Volume per atom, effective hole mass and effective electron mass for a set of crystals of space group P-3m1

I run PBEsol calculations in VASP for 8 crystals of space group P-3m1, and the table shows the resulting volume per atom, effective hole mass and effective electron mass.

| crystal | volume per atom (Å³) | hole mass (mₑ) | electron mass (mₑ) |
|---|---|---|---|
| HfTi2Pb3O9 | 12.7 | 0.45 | 0.7 |
| Sc2InN3 | 11.7 | 0.39 | 0.5 |
| ScAu2BiO4 | 15.6 | 1.32 | 0.5 |
| CaMg2Se3 | 21.9 | 0.38 | 0.4 |
| BaMg2As2 | 26.4 | 0.26 | 0.4 |
| AlGaIn2O6 | 11.3 | 2.66 | 0.3 |
| InAlN2 | 12.5 | 0.94 | 0.2 |
| Cs3SnPb2Br9 | 39.7 | 0.10 | 0.2 |

AlGaIn2O6 has the smallest volume per atom, 11.3 Å³, and Cs3SnPb2Br9 the largest, 39.7 Å³. I see a tendency for the volume per atom to be smaller in crystals whose effective hole mass is larger. Compare ScAu2BiO4 with Sc2InN3. The effective hole mass is 1.32 mₑ for ScAu2BiO4 and 0.39 mₑ for Sc2InN3. The volume per atom is 15.6 Å³ and 11.7 Å³. So ScAu2BiO4 has the larger effective hole mass and yet the larger volume per atom. The mean volume per atom is 11.8 Å³ among the crystals that contain indium (there are 3) and 23.3 Å³ among the others.